## A table of longitudinal speed of sound, minimum optical phonon frequency and volume per atom for crystals that contain molybdenum

Calculated values of longitudinal speed of sound, minimum optical phonon frequency and volume per atom for 14 crystals that contain molybdenum are collected in the table. All calculations used MACE-MPA-0 and were run in MACE.

```
crystal      structure  longitudinal speed of sound (km/s)  min. optical phonon at Γ (cm⁻¹)  volume per atom (Å³)
NbW4Mo            C2/m                                5.72                           147.03                16.330
NbRuMo            P3m1                                5.95                            93.09                15.985
Ti3Al2Mo         P-3m1                                6.68                           131.26                15.834
PdMo3       Cu3Au type                                5.45                           129.73                15.621
NiMo3             P2/m                                5.86                            55.23                14.540
Li5MoAs2N       P4/mmm                                5.30                          −162.31                13.910
MnMo2Si        Heusler                                5.66                           −60.84                13.403
CoMoP2           P-3m1                                7.23                           162.50                12.913
ZrHfMoN3          Imm2                                6.13                            71.18                12.028
TaCo8NiMo2        Pmm2                                6.10                            95.84                11.794
Zr2Ti2MoC5         R3m                                8.68                            65.04                11.435
WMo4C5            Amm2                                7.76                           126.10                10.288
VW2Mo3C6          P3m1                                7.88                            63.12                10.120
WMo2N3            C2/m                                7.88                           112.19                 9.935
```

The longitudinal speed of sound broadly decreases as the volume per atom increases across the table. One departure from this trend concerns NbRuMo and Li5MoAs2N. Although the volume per atom of NbRuMo is larger (15.985 Å³ versus 13.910 Å³), its longitudinal speed of sound is higher (5.95 km/s versus 5.30 km/s). Crystals that contain carbon, 3 in number, average 8.11 km/s in longitudinal speed of sound, while the remainder average 6.18 km/s. A negative number among the tabulated phonon frequencies stands for an imaginary mode. Such a mode signals that this form of the structure is not stable. Calculations of this kind do not show whether all of these crystals can be made, and some of them exist only on paper.